Using SevenNet-0 calculations run in SevenNet, the formation energy, elastic constant C12 and elastic constant C33 were determined for 9 crystals of three elements. The results are shown below.

```
crystal   structure  formation energy (eV/atom)  C12 (GPa)  C33 (GPa)
Ni2RhMo        P3m1                        0.04     282.86     412.33
TaNb5N6       P-6m2                       -1.01     267.25     476.83
Co2IrSi6      P-3m1                       -0.47     181.59     190.40
Ti6C5N        P-3m1                       -1.08     169.77     446.04
ErTaC2         R-3m                       -0.63     106.24     346.54
AlAuSe2         R3m                       -0.43      71.74      19.90
AlInSe3         R-3                       -0.61      67.81      68.06
LaZnGa        P-6m2                       -0.56      64.45      45.31
Na3I2Cl       P-3m1                       -1.53      11.46      26.04
```

- Sorting the crystals by elastic constant C33 reveals a general tendency for the elastic constant C12 to be higher where the elastic constant C33 is higher.
- Comparing LaZnGa with AlAuSe2 shows a departure from the tendency: LaZnGa has the higher elastic constant C33 (45.31 GPa versus 19.90 GPa) but the lower elastic constant C12 (64.45 GPa versus 71.74 GPa).
- The two ends of the range in elastic constant C33 are marked by TaNb5N6, with 476.83 GPa, and by AlAuSe2, with 19.90 GPa.